**Values of mean nearest-neighbour distance and band gap for films with (10-10) faces that contain oxygen**

The table lists mean nearest-neighbour distance and band gap for 13 films with (10-10) faces that contain oxygen. All values were calculated with PBEsol in GPAW.

\begin{tabular}{lrrrr}
\hline
crystal & crystal structure & film & mean nearest-neighbour distance (Å) & band gap (eV) \\
\hline
InCuO2(10-10) & R-3m & 3.8 Å & 1.911 & 0.000 \\
Ti2CO(10-10) & R-3m & 5.2 Å & 1.956 & 0.000 \\
CoNi2O3(10-10) & P-3m1 & 5.0 Å & 1.822 & 0.000 \\
Au3S2O(10-10) & – & 10 Å, O at the surface & 2.254 & 0.000 \\
BaSr2O3(10-10) & P-3m1 & 6.4 Å & 2.329 & 0.363 \\
ZnO(10-10) & wurtzite & 11.2 Å & 1.917 & 0.860 \\
Zn3Se2O(10-10) & – & 10 Å, O at the surface & 2.188 & 0.965 \\
Zn2TeO(10-10) & – & 7 Å, O at the surface & 2.135 & 1.069 \\
Mg2ZnO3(10-10) & P-3m1 & 5.2 Å & 1.970 & 1.334 \\
SnO2(10-10) & P3\_121 & 7.6 Å & 1.965 & 1.378 \\
Zn3S2O(10-10) & – & 10 Å, O at the surface & 2.110 & 1.666 \\
SiO2(10-10) & P3\_121 & 10.0 Å & 1.610 & 3.880 \\
HfSiO4(10-10) & P6\_3mc & 5.1 Å & 1.702 & 4.563 \\
\hline
\end{tabular}

The band gap does not follow the mean nearest-neighbour distance in any clear way here. At 2.329 Å, BaSr2O3(10-10) has the largest mean nearest-neighbour distance in the table. At the other end stands SiO2(10-10), with 1.610 Å.